### Calculated outward shift of the neighbours, defect formation energy and maximum shift of a host atom across point defects in crystals that contain mercury

Here we compare 8 point defects in crystals that contain mercury by their outward shift of the neighbours, defect formation energy and maximum shift of a host atom. Every value comes from a PET-OMAD-S calculation in UPET 0.3.1.

```
crystal     crystal structure                                              defect  mean outward shift of neighbours (Å)  defect formation energy (eV)  max. shift of a host atom (Å)
ZnHg2Te3                   Cm          Zn vacancy (site 1 of 2), cell of 23 atoms                                  -0.2                           1.9                           0.28
Hg4Te3S                  Pmm2                  Te-on-S antisite, cell of 32 atoms                                   0.2                           0.0                           0.24
Ti3Hg                   Pm-3n                        Hg vacancy, cell of 31 atoms                                   0.0                           2.6                           0.03
Zn7HgTe2S6               P3m1          Zn vacancy (site 1 of 7), cell of 47 atoms                                  -0.1                           2.1                           0.27
CdHgTeS                 P-4m2         Te vacancy (next to 4 Hg), cell of 31 atoms                                  -0.5                           1.3                           3.23
Zn2HgTe2Se              I-4m2                        Te vacancy, cell of 29 atoms                                  -0.2                           1.4                           0.96
Cd5HgSe3S3               P3m1           S vacancy (site 3 of 3), cell of 35 atoms                                  -0.4                           2.7                           0.86
ZnHg2Te2Se               Imm2  Se-on-Hg antisite (next to 4 Te), cell of 30 atoms                                   0.0                           1.4                           0.33
```

The defect formation energies scatter without a clear trend when we order the crystals by maximum shift of a host atom. These are neutral defects, with energies given for atoms exchanged with the pure elements.